### Mean nearest-neighbour distance and shear modulus across crystals of space group Pm

Here are 12 crystals of space group Pm, each with its mean nearest-neighbour distance and shear modulus as calculated with SevenNet-l3i5 in SevenNet.

| crystal | mean nearest-neighbour distance (Å) | shear modulus (GPa) |
|---|---|---|
| YSc4Al2InN8 | 2.152 | 80.29 |
| CdGeH2O4 | 1.414 | 53.34 |
| CoAg4PdSn2 | 2.820 | 19.01 |
| Al4PN3 | 1.957 | 68.03 |
| Al3In5Sb5P3 | 2.597 | 20.03 |
| PdPtSiGe | 2.497 | 28.72 |
| NiCu4Ag | 2.519 | 35.74 |
| Hf2NiPtSi4 | 2.464 | 35.17 |
| Li4Ta3NbGe4O20 | 1.822 | 46.58 |
| MgZn2Al2Si3N8 | 1.820 | 97.84 |
| HfCoNi2Si4 | 2.355 | 51.01 |
| Mg7ZnCd2Te10 | 2.798 | 11.91 |

MgZn2Al2Si3N8 has the highest shear modulus in the table, at 97.84 GPa. Mg7ZnCd2Te10 has the lowest shear modulus, at 11.91 GPa. The mean nearest-neighbour distance mostly goes down as the shear modulus goes up.

YSc4Al2InN8 and CdGeH2O4 run the other way. The shear modulus of YSc4Al2InN8, at 80.29 GPa, is higher than the 53.34 GPa of CdGeH2O4, yet the mean nearest-neighbour distance of YSc4Al2InN8 is larger, at 2.152 Å against 1.414 Å. The 3 crystals that contain nitrogen have a mean shear modulus of 82.05 GPa, the rest one of 33.50 GPa.